Calculations with PBE in SIESTA 5.4.2 give the net spin moment per atom, formation energy and density of states near the Fermi level of the 8 crystals of space group C2/m shown in the table. Mean atomic mass is fixed by the formula and needs no calculation.

```
crystal    net moment per atom (μB)  formation energy (eV/atom)  DOS within 0.2 eV of the Fermi level (states/eV per atom)  mean atomic mass (u)
CoPt2Rh                       0.862                      -0.003                                                        1.3                   138
Fe3CoPt4                      1.574                      -0.235                                                        0.6                   126
Cr3Te4                        1.429                      -0.197                                                        0.3                    95
CoPd2Rh                       0.922                       0.096                                                        1.3                    94
CoNi2Rh                       0.996                       0.034                                                        1.2                    70
Ni5Pd                         0.621                       0.042                                                        1.7                    67
Sr2HfRuO6                     0.198                      -2.695                                                        0.3                    55
Al3Co2Cu                      0.190                      -0.208                                                        0.6                    44
```

The largest net spin moment per atom, 1.574 μB, belongs to Fe3CoPt4, the smallest, 0.190 μB, to Al3Co2Cu. Crystals with a larger net spin moment per atom generally have a higher mean atomic mass. The tendency does not hold for Cr3Te4 and CoPt2Rh: the net spin moment per atom of Cr3Te4 is larger (1.429 μB against 0.862 μB), while its mean atomic mass is lower (95 u against 138 u). In the series CoNi2Rh 0.996 μB, CoPd2Rh 0.922 μB, CoPt2Rh 0.862 μB, where one element moves down a group of the periodic table, the net spin moment per atom falls at each step.